The data cover 6 crystals that contain cadmium. Their effective electron mass and band gap were computed in the unnamed code at the r2SCAN level. These calculations start from structures relaxed with LDA. Unlike the other columns, the mean atomic mass is fixed by the formula.

<table>
<tr><th>crystal</th><th>structure</th><th>electron mass (mₑ)</th><th>band gap (eV)</th><th>mean atomic mass (u)</th></tr>
<tr><td>MgCd2Hg2Te3S2</td><td>Cm</td><td>0.095</td><td>0.52</td><td>109.72</td></tr>
<tr><td>Be2Cd2HgTe5</td><td>R3m</td><td>0.125</td><td>1.07</td><td>108.14</td></tr>
<tr><td>Zn3BeCd4Te8</td><td>Pm</td><td>0.143</td><td>1.69</td><td>104.72</td></tr>
<tr><td>ZnCd2Te2Se</td><td>Imm2</td><td>0.108</td><td>1.26</td><td>104.06</td></tr>
<tr><td>Mg2CdHg2Te3S2</td><td>Cm</td><td>0.136</td><td>0.91</td><td>100.91</td></tr>
<tr><td>In2CdSiO6</td><td>I4/m</td><td>0.310</td><td>0.63</td><td>46.61</td></tr>
</table>

The effective electron mass ranges from 0.095 mₑ for MgCd2Hg2Te3S2 to 0.310 mₑ for In2CdSiO6. As a rule, a larger effective electron mass comes with a lower mean atomic mass. The trend is clear but not strict.

Against the trend, the mean atomic mass of Be2Cd2HgTe5 is higher than that of ZnCd2Te2Se, at 108.14 u against 104.06 u. This holds although the effective electron mass of Be2Cd2HgTe5 is larger, at 0.125 mₑ against 0.108 mₑ. The 3 crystals that contain mercury have a mean effective electron mass of 0.119 mₑ. The other crystals have a mean of 0.187 mₑ.